### Electron affinity and minimum direct gap for films that contain phosphorus

We calculated the electron affinity and minimum direct gap of 7 films that contain phosphorus. The method was LAK, and the program was VASP. The results are in the table. The geometries came from an earlier relaxation with PBEsol.

```
crystal            crystal structure                   film  electron affinity (eV)  minimum direct gap (eV)
Al3Sb2P(100)                    Imm2                  6.3 Å                    4.97                      0.5
AlB3PN3(010)                      Cm                  7.0 Å                    3.92                      1.3
InP(110)                           –  8 Å, P at the surface                    3.78                      1.9
GaIn4As2P3(11-20)                R3m                  8.3 Å                    3.75                      1.7
AlP(10-10)                  wurtzite                 13.4 Å                    3.71                      2.6
Mg3P2(11-20)                   P-3m1                  8.3 Å                    3.00                      1.6
AlGaPN(11-20)                   P3m1                  3.5 Å                    2.89                      3.0
```

A larger electron affinity generally went with a smaller minimum direct gap. This was a tendency, not a strict rule. InP(110) went against this. Its electron affinity was larger than that of Mg3P2(11-20) (3.78 eV against 3.00 eV). Yet its minimum direct gap was larger: 1.9 eV against 1.6 eV. The minimum direct gap ranged from 0.5 eV for Al3Sb2P(100) to 3.0 eV for AlGaPN(11-20).